**Computed electronic permittivity, effective hole mass and formation energy for crystals that contain tin**

I calculated the electronic permittivity, effective hole mass and formation energy of 7 crystals that contain tin with r2SCAN, running the unnamed code, and set out the values in the table below.

```
crystal,structure,electronic relative permittivity,hole mass (mₑ),formation energy (eV/atom)
HfSnO4,Pmma,2.8,4.02,-2.580
Si3SnO8,Immm,3.5,1.35,-2.498
SiGeSn2O8,I-4m2,3.8,2.74,-1.990
WSnO5,Pmc2_1,3.6,4.74,-1.806
SnO2,P4_2/nmc,4.7,1.08,-1.691
Si5SnN8,Pm,4.3,1.22,-0.936
Mg2GeSnP4,I-4,8.3,0.34,-0.404
```

The largest effective hole mass in the table belongs to WSnO5 and the smallest to Mg2GeSnP4. Looking down the table, I see that the crystals with a higher electronic permittivity mostly show a smaller effective hole mass. I note an exception in SiGeSn2O8 and Si3SnO8. Although SiGeSn2O8 has a higher electronic permittivity (3.8) than Si3SnO8 (3.5), its effective hole mass of 2.74 mₑ is larger than the 1.35 mₑ found for Si3SnO8.